# Worked example with crystals of two elements: density, band gap, volume per atom and effective electron mass

Below you will find 6 crystals of two elements. Their density, band gap, volume per atom and effective electron mass were calculated with MS2, and VASP was the program used.

| crystal | structure | density (g/cm³) | band gap (eV) | volume per atom (Å³) | electron mass (mₑ) |
|---|---|---|---|---|---|
| TiO2 | P6_222 | 2.19 | 3.71 | 20.16 | 1.251 |
| SnO2 | P6_222 | 3.67 | 2.34 | 22.71 | 0.354 |
| SnO2 | C222_1 | 3.70 | 2.54 | 22.54 | 0.457 |
| Sc2O3 | R-3c | 3.87 | 4.63 | 11.84 | 1.716 |
| Cs2O | R-3m | 4.45 | 1.08 | 35.02 | 0.403 |
| Sn3As4 | P-43m | 5.70 | 0.72 | 27.28 | 0.209 |

One trend stands out: when the band gap is larger, the effective electron mass is in most cases larger too. Exceptions do occur, such as SnO2 (P6_222) compared with Cs2O. With 2.34 eV against 1.08 eV, SnO2 (P6_222) has the larger band gap, but its effective electron mass (0.354 mₑ) is smaller than that of Cs2O (0.403 mₑ).